Computed volume per atom and formation energy for a set of crystals of space group C222

For 9 crystals of space group C222, we report the volume per atom and formation energy as obtained from calculations with PBEsol, run in GPAW 26.7.0.

```
crystal,volume per atom (Å³),formation energy (eV/atom)
Al2B4PN5,8.312,-0.79
Ti2NbVSi8,13.648,-0.63
Nb2MoSi6,14.021,-0.62
Ta3Si4As2,14.933,-0.42
TiAl8Pt3,16.547,-0.48
GaGe2Sb3Se8,24.253,-0.19
GaInSb2,24.633,0.01
CdAuSn8,25.539,-0.05
Sn2Se6C,32.827,0.30
```

The volume per atom is largest for Sn2Se6C, with 32.827 Å³, and smallest for Al2B4PN5, with 8.312 Å³. Across the table, crystals with a larger volume per atom tend to have a higher formation energy as well, although the trend is not strict. An example that runs the other way is TiAl8Pt3, whose volume per atom of 16.547 Å³ is larger than the 14.933 Å³ of Ta3Si4As2, while its formation energy, -0.48 eV/atom, is lower than the -0.42 eV/atom found for Ta3Si4As2. Splitting the table into the 3 crystals that contain silicon and all others gives mean volumes per atom of 14.201 Å³ and 22.018 Å³, respectively.

It should be kept in mind that calculations like these cannot tell whether all of the crystals can be made, and some of them have so far existed only on paper.